The table below lists the density and volume per atom of 7 crystals that contain aluminium, calculated with PET-OMAD-S in UPET. Unlike the other columns, the mean atomic mass is derived from the formula alone and not from the calculations.

```
crystal             mean atomic mass (u)  density (g/cm³)  volume per atom (Å³)
Al8Sb3As4N (P3m1)                     56             3.98                23.343
AlGa3AsP3 (R3m)                       50             4.03                20.808
AlGa (Pnma)                           48             4.54                17.674
ZrHfAl4C5 (R3m)                       40             5.60                11.806
YAlGa2N4 (I-4m2)                      39             6.02                10.731
Ti2Al3RhRu4 (P4mm)                    68             8.38                13.545
NbAl2Ru3 (P-3m1)                      75             8.94                13.937
```

Of all crystals listed, Al8Sb3As4N shows the largest volume per atom (23.343 Å³). At the other end of the range stands YAlGa2N4, with 10.731 Å³. In general, the volume per atom is smaller where the density is higher. Against this tendency, NbAl2Ru3 has a higher density than ZrHfAl4C5 (8.94 g/cm³ and 5.60 g/cm³) but a larger volume per atom (13.937 Å³ and 11.806 Å³). Although the atoms of NbAl2Ru3 occupy more volume than those of ZrHfAl4C5, NbAl2Ru3 has the higher density. This follows entirely from the mean atomic mass, which is 75 u for NbAl2Ru3 and 40 u for ZrHfAl4C5.